# Band gaps, crystals of space group P3m1 that contain selenium

Table lists 6 crystals of space group P3m1 that contain selenium with band gaps, calculated with HSE06 in VASP. Input structures: relaxed with PBEsol. Mean atomic mass is not a calculated result. It follows from the formula. The results do not establish that all these crystals can be prepared. Several may exist only on paper.

```
crystal,mean atomic mass (u),band gap (eV)
ZrHfSnSe6,96,0.00
Hg4SeS3,122,0.16
ZrHfGeSe6,91,0.00
ZrHfSiSe6,86,0.00
MgCd3Te2Se2,97,1.25
ZnPb3Se4,125,1.19
```

- ZrHfSnSe6 and MgCd3Te2Se2: nearly equal mean atomic mass (96 u, 97 u), clearly different band gap (0.00 eV, 1.25 eV).
- Crystals with a higher mean atomic mass mostly have a larger band gap as well.
- Counterexample: mean atomic mass of Hg4SeS3 is higher than that of MgCd3Te2Se2 (122 u, 97 u), yet the band gap of Hg4SeS3 is smaller (0.16 eV, 1.25 eV).
- Mean band gap: 0.00 eV for the 3 crystals that contain zirconium, 0.87 eV for the others.